Computed minimum optical phonon frequency, density, maximum zone-centre phonon frequency without LO shift and volume per atom for crystals that contain phosphorus

The table below holds the minimum optical phonon frequency, density, maximum zone-centre phonon frequency without LO shift and volume per atom of 8 crystals that contain phosphorus, obtained from PBEsol+D3 calculations performed in GPAW 26.7.0.

<table>
<tr><th>crystal</th><th>structure</th><th>min. optical phonon at Γ (cm⁻¹)</th><th>density (g/cm³)</th><th>max. phonon at Γ, no LO shift (cm⁻¹)</th><th>volume per atom (Å³)</th></tr>
<tr><td>GaBP2</td><td>R3m</td><td>116.8</td><td>3.767</td><td>729</td><td>15.7</td></tr>
<tr><td>GaBP2</td><td>P3m1</td><td>106.2</td><td>3.782</td><td>713</td><td>15.6</td></tr>
<tr><td>Li3P</td><td>P6_3/mmc</td><td>127.6</td><td>1.536</td><td>509</td><td>14.0</td></tr>
<tr><td>Al3AsP2</td><td>P3m1</td><td>72.4</td><td>2.870</td><td>442</td><td>21.0</td></tr>
<tr><td>GaAlP2</td><td>P-4m2</td><td>111.6</td><td>3.247</td><td>442</td><td>20.3</td></tr>
<tr><td>Ga2AsP</td><td>P3m1</td><td>58.8</td><td>4.750</td><td>365</td><td>21.4</td></tr>
<tr><td>GaIn2P3</td><td>I-4m2</td><td>59.5</td><td>4.670</td><td>355</td><td>23.2</td></tr>
<tr><td>GaInAsP</td><td>P3m1</td><td>44.7</td><td>5.075</td><td>330</td><td>23.8</td></tr>
</table>

Crystals with a higher minimum optical phonon frequency tend to have a smaller volume per atom. Compared with GaBP2 (P3m1), GaBP2 (R3m) has a higher minimum optical phonon frequency, 116.8 cm⁻¹ against 106.2 cm⁻¹, and nevertheless a larger volume per atom, 15.7 Å³ against 15.6 Å³.